For 10 crystals of space group Pm that contain sulfur I ran LDA (VWN) calculations in FLEUR. The table shows the resulting band gaps. The structures were relaxed beforehand with r2SCAN+D3(BJ), not with the method used for these values. The average atomic mass is fixed by the formula, so it doesn't depend on the calculations.

| crystal | mean atomic mass (u) | band gap (eV) |
|---|---|---|
| WMoSe2S2 | 84 | 0.823 |
| W2Mo2TeSe3S4 | 88 | 0.744 |
| W4TeSe3S4 | 102 | 0.742 |
| Mo4TeSe3S4 | 73 | 0.582 |
| W3MoTe2S6 | 91 | 0.551 |
| W3MoTe2Se3S3 | 103 | 0.454 |
| ZrPtSe2S2 | 85 | 0.401 |
| Hf2Se3S | 104 | 0.363 |
| TiSnSe3S | 73 | 0.000 |
| ScTaS6 | 52 | 0.000 |

I can't see any clear relation between the mean atomic mass and the band gap in this table. The mean atomic mass of WMoSe2S2 (84 u) is very close to that of ZrPtSe2S2 (85 u). Their band gap is not: I get 0.823 eV and 0.401 eV.